The table lists 11 point defects in crystals that contain niobium. For each crystal it gives the distance to the site's neighbours and change in volume per atom. All values were calculated with MACE-MPA-0 in MACE.

| crystal | crystal structure | defect | mean distance to neighbours (Å) | change in volume (%) |
|---|---|---|---|---|
| Lu2NbVO8 | I-4 | Zr-doped, cell of 24 atoms | 2.2624 | −2.2 |
| TaNb3V2N6 | P3m1 | 16.7% W | 2.1634 | −1.1 |
| TaNb3N4 | P-6m2 | V-doped, cell of 32 atoms | 2.1884 | −0.9 |
| Nb3Pt | Pm-3n | 25% Fe | 2.8691 | −0.8 |
| NbGa3 | I4/mmm | 20% Mo | 2.8137 | −0.7 |
| Nb3Bi | Pm-3n | Cd-doped, cell of 32 atoms | 2.9926 | 0.0 |
| NbS | WC type | 5.56% Ta | 2.5084 | 0.0 |
| NbSi2 | I4/mmm | Ge-doped, cell of 27 atoms | 2.7199 | 0.8 |
| TaNbAl2O8 | Pnc2 | Hf-doped, cell of 48 atoms | 2.0981 | 0.9 |
| TiTa2Nb3C6 | Pm | 8.33% Cl | 2.4777 | 4.0 |
| ZrNbCN | R3m | 25% S | 2.4554 | 5.7 |

The distance to the site's neighbours ranges from 2.0981 Å to 2.9926 Å. The low end is Hf-doped TaNbAl2O8. The high end is Cd-doped Nb3Bi. The change in volume per atom and the distance to the site's neighbours seem unrelated in this set. Split the table by whether the crystals contain tantalum. The 4 that do have a mean distance to the site's neighbours of 2.2319 Å. The rest have 2.6602 Å.